The table lists the effective hole mass and minimum direct gap of 9 crystals of space group I4/mmm, calculated with mBJ in VASP 6.6.1. Structural relaxation was done beforehand with r2SCAN, a different method from that of the calculations themselves.

| crystal | hole mass (mₑ) | minimum direct gap (eV) |
|---|---|---|
| Rb2CaH4 | 3.1 | 5.3 |
| Sr2SnO4 | 1.6 | 4.8 |
| Na2La2Si3O10 | 1.2 | 4.2 |
| Li2La2Si3O10 | 1.2 | 4.1 |
| SiPb2O4 | 0.9 | 3.2 |
| Zr2Pb3O7 | 0.6 | 3.1 |
| Th2SeN2 | 0.5 | 2.6 |
| Sr2ZnP2 | 0.5 | 1.8 |
| Th2TeN2 | 0.4 | 2.3 |

On the whole, the minimum direct gap and the effective hole mass rise together: where the minimum direct gap is larger, the effective hole mass is mostly larger too. Th2TeN2 and Sr2ZnP2 go against this tendency. The minimum direct gap of Th2TeN2 is larger (2.3 eV against 1.8 eV), while its effective hole mass is smaller: 0.4 mₑ against 0.5 mₑ. The minimum direct gap ranges from 1.8 eV for Sr2ZnP2 to 5.3 eV for Rb2CaH4.